This table contains 8 films with (10-10) faces. Their surface energy, ionisation energy, electron affinity and band gap were computed in the unnamed code with HSE06.

| crystal | crystal structure | film | surface energy (J/m²) | ionisation energy (eV) | electron affinity (eV) | band gap (eV) |
|---|---|---|---|---|---|---|
| ZrGe2O6(10-10) | P-31m | 12.7 Å | 1.568 | 8.2 | 3.6 | 4.6 |
| In2S3(10-10) | R-3c | 7.6 Å | 0.216 | 7.1 | 4.5 | 2.5 |
| CsIBr2(10-10) | R-3m | 7.4 Å | 0.067 | 6.6 | 3.7 | 3.0 |
| AlAgO2(10-10) | P6_3/mmc | 5.0 Å | 0.766 | 5.7 | 3.3 | 2.5 |
| K2Ge2Pb2O7(10-10) | P-3 | 15.0 Å | 0.601 | 5.6 | 1.8 | 3.8 |
| AlCuO2(10-10) | P6_3/mmc | 4.9 Å | 0.880 | 5.4 | 2.6 | 2.8 |
| SrNiO3(10-10) | P6_3mc | 4.6 Å | 0.659 | 5.3 | 2.1 | 3.3 |
| Mg3N2(10-10) | P6_3/mmc | 12.0 Å | 1.387 | 3.9 | 2.6 | 1.3 |

A tendency is seen for the ionisation energy to rise with the electron affinity: a larger electron affinity mostly goes with a higher ionisation energy. One exception is given by Mg3N2(10-10), whose electron affinity (2.6 eV) is larger than that of K2Ge2Pb2O7(10-10) (1.8 eV) while its ionisation energy (3.9 eV) is lower than that of K2Ge2Pb2O7(10-10) (5.6 eV). The lowest ionisation energy was calculated for Mg3N2(10-10) and the highest for ZrGe2O6(10-10), with values of 3.9 eV and 8.2 eV respectively.